The values in the table are not measured but calculated: ionisation energy, band gap and electron affinity for 13 films with (10-10) faces, obtained with LDA in Quantum ESPRESSO. These calculations start from structures that had already been relaxed with PBE.

```
crystal             crystal structure                     film  ionisation energy (eV)  band gap (eV)  electron affinity (eV)
LiCl(10-10)                  wurtzite                   10.2 Å                   7.690          5.499                   2.191
SiC(10-10)                   wurtzite         21.4 Å, H-capped                   5.073          2.341                   2.732
AlAs(10-10)                  wurtzite                    3.5 Å                   5.826          2.266                   3.560
Sc2GaN3(10-10)                  P-3m1                    5.5 Å                   5.680          1.946                   3.733
ZnTe(10-10)                         –  11 Å, Te at the surface                   5.439          1.414                   4.026
CdPbTe2(10-10)                   R-3m                    7.8 Å                   5.137          0.706                   4.431
Zn3Te2Se(10-10)                     –  11 Å, Se at the surface                   5.700          1.224                   4.476
CdTe(10-10)                  wurtzite                   16.2 Å                   5.497          0.884                   4.613
Zn3CdO4(10-10)                      –  11 Å, Cd at the surface                   5.457          0.331                   5.126
MgZn3Cd2O6(10-10)                   –  10 Å, Cd at the surface                   6.198          1.056                   5.143
MgZn3CdHgO6(10-10)                  –  10 Å, Hg at the surface                   6.429          1.177                   5.252
MgCd2O3(10-10)                  P-3m1                    5.6 Å                   5.973          0.656                   5.318
ZnO(10-10)                          –  11 Å, Zn at the surface                   6.258          0.880                   5.379
```

The electron affinity ranges from 2.191 eV for LiCl(10-10) up to 5.379 eV for ZnO(10-10). Crystals with a larger electron affinity mostly have a smaller band gap. Check MgZn3CdHgO6(10-10) and CdPbTe2(10-10) for yourself. MgZn3CdHgO6(10-10) has the larger electron affinity (5.252 eV, against 4.431 eV for CdPbTe2(10-10)), yet its band gap (1.177 eV) is larger than that of CdPbTe2(10-10) (0.706 eV). Comparing ZnO(10-10) with Zn3CdO4(10-10) gives a further exception. With an electron affinity of 5.379 eV, ZnO(10-10) lies above Zn3CdO4(10-10) at 5.126 eV, so ZnO(10-10) has the larger electron affinity. Even so, its band gap of 0.880 eV is larger than the 0.331 eV found for Zn3CdO4(10-10).